**Point defects in crystals that contain sulfur: defect formation energy, maximum shift of a host atom and outward shift of the neighbours from calculations**

Each row is one of 7 point defects in crystals that contain sulfur, and the columns give the defect formation energy, maximum shift of a host atom and outward shift of the neighbours. The numbers are calculated, using vdW-DF-cx as implemented in SIESTA.

| crystal | crystal structure | defect | defect formation energy (eV) | max. shift of a host atom (Å) | mean outward shift of neighbours (Å) |
|---|---|---|---|---|---|
| Hf2Se3S | P3m1 | Se-on-S antisite, −2% biaxial strain in the (0001) plane, cell of 24 atoms | 0.8 | 0.033 | 0.029 |
| W3MoS8 | Imm2 | W vacancy (site 1 of 2), cell of 23 atoms | 6.5 | 0.044 | -0.015 |
| MgCdS2 | R-3m | Mg-on-Cd antisite, cell of 28 atoms | -2.0 | 0.051 | -0.050 |
| ZrHfS4 | P-3m1 | S vacancy (next to 3 Hf), +1.5% biaxial strain in the (0001) plane, cell of 23 atoms | 4.6 | 0.084 | 0.082 |
| BiSb3Te4S2 | Cm | Te-on-S antisite (3-fold site), cell of 30 atoms | 0.4 | 0.110 | 0.086 |
| CdZnS2 | P3m1 | Cd-on-Zn antisite (site 2 of 2), cell of 32 atoms | 0.2 | 0.133 | 0.129 |
| Cd2HgSeS2 | P3m1 | Se vacancy, +1.6% biaxial strain in the (0001) plane, cell of 23 atoms | 2.0 | 1.401 | -0.241 |

The outward shift of the neighbours is largest for the Cd-on-Zn antisite in CdZnS2 (0.129 Å) and smallest for the Se vacancy in Cd2HgSeS2 (-0.241 Å). In this table there is no clear connection between the outward shift of the neighbours and the defect formation energy. The defects are neutral, and their energies are for atoms exchanged with the pure elements.